**Table of distance to the site's neighbours and substitution energy for point defects in crystals that contain sulfur**

For 8 point defects in crystals that contain sulfur, PBEsol calculations in SIESTA yield the distance to the site's neighbours and substitution energy shown in the table.

| crystal | crystal structure | defect | mean distance to neighbours (Å) | substitution energy (eV) |
|---|---|---|---|---|
| Pt3Se4S2 | – | Cl-doped, sheet, cell of 27 atoms | 2.605 | 0.319 |
| KLaSiS4 | P2_1/m | Y-doped, cell of 28 atoms | 2.786 | 0.202 |
| BiSbS3 | – | Pb-doped, sheet, cell of 20 atoms | 2.919 | 0.451 |
| LiHS | Ama2 | Zn-doped, cell of 48 atoms | 2.348 | 3.028 |
| ZnS | P6_3mc | W-doped, cell of 32 atoms | 2.308 | 4.694 |
| Pb4SeS3 | P4/mmm | P-doped, cell of 32 atoms | 2.932 | 1.944 |
| Li2S | Immm | P-doped, +3.6% biaxial strain in the (110) plane, cell of 24 atoms | 2.558 | 3.694 |
| Zn6SeS5 | P3m1 | Br-doped, cell of 36 atoms | 2.631 | 2.163 |

In general, where the substitution energy is higher, the distance to the site's neighbours is smaller. P-doped Pb4SeS3 and Cl-doped Pt3Se4S2 go the other way. P-doped Pb4SeS3 has the higher substitution energy, 1.944 eV against 0.319 eV, and still its distance to the site's neighbours is larger, 2.932 Å against 2.605 Å. The substitution energy ranges from 0.202 eV for Y-doped KLaSiS4 up to 4.694 eV for W-doped ZnS.

We treat the defects as neutral and take their energies for atoms exchanged with the pure elements.